**Crystals of space group R3m that contain tellurium and their shear modulus, density and Debye temperature**

Set out below are the shear modulus, density and Debye temperature of 12 crystals of space group R3m that contain tellurium. Every value was calculated with the unnamed code, using r2SCAN.

| crystal | shear modulus (GPa) | density (g/cm³) | elastic Debye temperature (K) |
|---|---|---|---|
| HgCdTe2 | 13.87 | 6.7 | 146.98 |
| MgHgTe2 | 13.53 | 5.8 | 157.30 |
| Cd3HgTe3S | 14.29 | 6.1 | 160.73 |
| Pb4Te3Se | 20.74 | 7.8 | 165.83 |
| HgZnTe2 | 18.07 | 6.8 | 171.59 |
| GaCdBiTe | 19.08 | 6.4 | 177.76 |
| AlCdBiTe | 19.76 | 5.9 | 188.81 |
| Sn4Te3S5 | 18.06 | 5.1 | 207.02 |
| Mg2TeSe | 15.50 | 3.5 | 225.18 |
| ZnTe | 24.94 | 5.6 | 228.99 |
| Zn2TeSe | 27.11 | 5.5 | 250.98 |
| Sn4TeSeS6 | 26.02 | 4.7 | 262.76 |

On the whole, crystals with a higher density have a lower Debye temperature, though the tendency is not without exceptions. Compare HgZnTe2 with MgHgTe2. With 6.8 g/cm³ against 5.8 g/cm³, HgZnTe2 has a higher density, yet its Debye temperature of 171.59 K is higher than the 157.30 K of MgHgTe2. Of the crystals in the table, Pb4Te3Se has the highest density, at 7.8 g/cm³, and Mg2TeSe the lowest, at 3.5 g/cm³.